## Table: density of states near the Fermi level and maximum atomic spin moment for films with (10-10) faces

Here we have 9 films with (10-10) faces. For each one the table gives the density of states near the Fermi level and maximum atomic spin moment. These are calculated values, from PBEsol runs in Quantum ESPRESSO.

| crystal | crystal structure | film | DOS within 0.2 eV of the Fermi level (states/eV per atom) | max. spin moment of an atom (μB) |
|---|---|---|---|---|
| MnZnSe2(10-10) | P-3m1 | 6.5 Å | 0.285 | 4.12 |
| Ni(10-10) | hcp | 4.2 Å | 2.004 | 0.75 |
| CoPd(10-10) | NiAs type | 4.6 Å | 1.391 | 2.01 |
| FeSb(10-10) | NiAs type | 13.7 Å | 1.145 | 1.82 |
| Fe3TeSe2(10-10) | – | 10 Å, Te at the surface | 1.153 | 2.05 |
| CoCu(10-10) | P-3m1 | 6.5 Å | 0.785 | 1.81 |
| CoAg(10-10) | NiAs type | 4.6 Å | 1.258 | 1.83 |
| BaMoS3(10-10) | P6_3/mmc | 11.5 Å | 0.476 | 0.83 |
| CoRh(10-10) | NiAs type | 4.5 Å | 1.308 | 2.01 |

Look at the maximum atomic spin moment and density of states near the Fermi level columns side by side. No clear trend appears in this set. Start with the extremes. MnZnSe2(10-10) has the largest maximum atomic spin moment in the table, at 4.12 μB. Ni(10-10) has the smallest, at 0.75 μB.